# On the band gaps of crystals of space group P3m1 that contain sulfur

Using VASP with LDA, we computed band gaps for 10 crystals of space group P3m1 that contain sulfur. The values follow. Structures were relaxed beforehand with r2SCAN. The mean atomic mass is taken from the formula rather than computed.

```
crystal     band gap (eV)  mean atomic mass (u)
Cd4TeSe2S           0.000                  95.9
Hg2SeS              0.000                 128.1
Zn3SiS              0.000                  51.3
Cd3SiS              0.000                  79.5
Cd4Te2SeS           0.000                 102.0
Sr3SiS              0.270                  64.6
Cd3Se2S             0.411                  87.9
Ca3SiS              0.723                  36.1
Zn2SeS              1.313                  60.4
Mg2Zn2SeS3          1.669                  44.3
```

- Mean band gap: 0.994 eV for the 3 crystals that contain zinc, 0.201 eV for the others.
- A larger band gap mostly goes with a lower mean atomic mass.
- An exception: Cd3Se2S has the larger band gap (0.411 eV against 0.000 eV for Zn3SiS) but a higher mean atomic mass (87.9 u against 51.3 u).

Band gaps from LDA tend to fall below measured ones.